**Maximum gap near the Fermi level, distance to the site's neighbours and change in volume per atom of point defects in crystals that contain carbon: calculated values**

For 7 point defects in crystals that contain carbon, the maximum gap near the Fermi level, distance to the site's neighbours and change in volume per atom were computed with r2SCAN in VASP 6.6.1, and the results appear in the table.

| crystal | crystal structure | defect | max. gap near the Fermi level (eV) | mean distance to neighbours (Å) | change in volume (%) |
|---|---|---|---|---|---|
| SiC | R3m | 14.3% In | 0.51 | 2.17 | 7.081 |
| HfSiC2 | R3m | Al-doped, cell of 28 atoms | 1.61 | 2.11 | 0.987 |
| TiSiC2 | R3m | B-doped, cell of 28 atoms | 0.89 | 2.08 | 1.111 |
| Si2PbC3 | P3m1 | 5.56% B | 0.70 | 1.99 | 0.753 |
| Na2PdC2 | P-3m1 | Rh-doped, cell of 30 atoms | 0.31 | 1.98 | 0.479 |
| Si4SnC5 | R3m | N-doped, cell of 40 atoms | 0.41 | 1.96 | -0.409 |
| CuCSN | R3m | 12.5% Co | 0.81 | 1.89 | -0.429 |

Crystals with a larger distance to the site's neighbours mostly had a larger change in volume per atom as well. One exception was Al-doped HfSiC2 compared with B-doped TiSiC2. Its distance to the site's neighbours was larger, at 2.11 Å versus 2.08 Å, but its change in volume per atom, at 0.987 %, was smaller than the 1.111 % of B-doped TiSiC2.